# Calculated values of work function and density of states near the Fermi level across films with (001) faces

For 11 films with (001) faces, we report the work function and density of states near the Fermi level as obtained from calculations with PBE, run in CP2K 2026.2.

| crystal | crystal structure | film | work function (eV) | DOS within 0.2 eV of the Fermi level (states/eV per atom) |
|---|---|---|---|---|
| Pd(001) | fcc | 13.8 Å | 4.9 | 2.3 |
| Zr2Ag(001) | I4/mmm | 12.1 Å | 3.8 | 1.4 |
| IrO2(001) | rutile | 4.7 Å | 4.8 | 1.1 |
| Fe2Ni(001) | I4/mmm | 5.5 Å | 4.5 | 1.0 |
| Ta(001) | – | 13 Å, Ta at the surface | 3.9 | 1.0 |
| NiIrGe(001) | P4/nmm | 18.3 Å | 4.9 | 0.9 |
| In(001) | – | 12 Å, In at the surface | 3.8 | 0.5 |
| NiGe(001) | Pnma | 8.8 Å | 4.2 | 0.5 |
| NbB(001) | Cmcm | 4.8 Å | 3.7 | 0.4 |
| NiSi(001) | P2_13 | 11.3 Å | 4.8 | 0.4 |
| Zr3Ti2C5(001) | – | 12 Å, Ti at the surface | 4.9 | 0.2 |

In this table, the work function and the density of states near the Fermi level show no clear relation to each other.